Young's modulus and transverse speed of sound for crystals of three elements

The table lists the Young's modulus and transverse speed of sound of 9 crystals of three elements, calculated with PET-OMAD-S+D3(BJ) in UPET.

```
crystal                    Young's modulus (GPa)  transverse speed of sound (km/s)
BaTiO3 (cubic perovskite)                 289.04                             4.320
SiGe5N8 (I-4)                             262.28                             4.304
Hf3Ge3N8 (R-3m)                           316.81                             3.733
Ga6As5P (P3m1)                             99.65                             2.724
Sr4Se3S (Pm-3m)                            75.20                             2.554
AlGa4Sb5 (R3m)                             68.22                             2.195
Ga2InSb3 (P3m1)                            59.63                             1.983
Mg3Cd5S8 (Pm)                              42.77                             1.967
ZnCd2Te3 (Imm2)                            43.88                             1.642
```

The highest Young's modulus belongs to Hf3Ge3N8, at 316.81 GPa. The lowest Young's modulus belongs to Mg3Cd5S8, at 42.77 GPa. In most cases, the transverse speed of sound is higher where the Young's modulus is higher. Hf3Ge3N8 has a higher Young's modulus than BaTiO3 (316.81 GPa against 289.04 GPa). Its transverse speed of sound is nevertheless lower: 3.733 km/s against 4.320 km/s.